For 7 crystals that contain aluminium, the minimum direct gaps were calculated with PBE+D3, using CP2K, and are collected in the table below. The structures used here come from an earlier relaxation with PBE+D3(BJ). The mean atomic mass is not a result of the calculations. It follows directly from the chemical formula.

| crystal | mean atomic mass (u) | minimum direct gap (eV) |
|---|---|---|
| AlB3N4 (Pmm2) | 14 | 2.83 |
| Al2AsNO8 (P222) | 23 | 2.76 |
| AlB2N3 (Amm2) | 15 | 2.60 |
| Al2SeS (R3m) | 41 | 2.41 |
| AlGaO3 (R3m) | 29 | 1.93 |
| AlInSe2 (Cm) | 75 | 1.22 |
| AlGa3B4P4N4 (P-6m2) | 29 | 0.46 |

The largest minimum direct gap belongs to AlB3N4, at 2.83 eV. The smallest minimum direct gap belongs to AlGa3B4P4N4, at 0.46 eV. There is a general trend in the table. When the mean atomic mass is higher, the minimum direct gap is in most cases smaller. The trend does not hold for Al2SeS and AlGa3B4P4N4. Although Al2SeS has the higher mean atomic mass, 41 u compared with 29 u, its minimum direct gap of 2.41 eV is larger than that of AlGa3B4P4N4, 0.46 eV.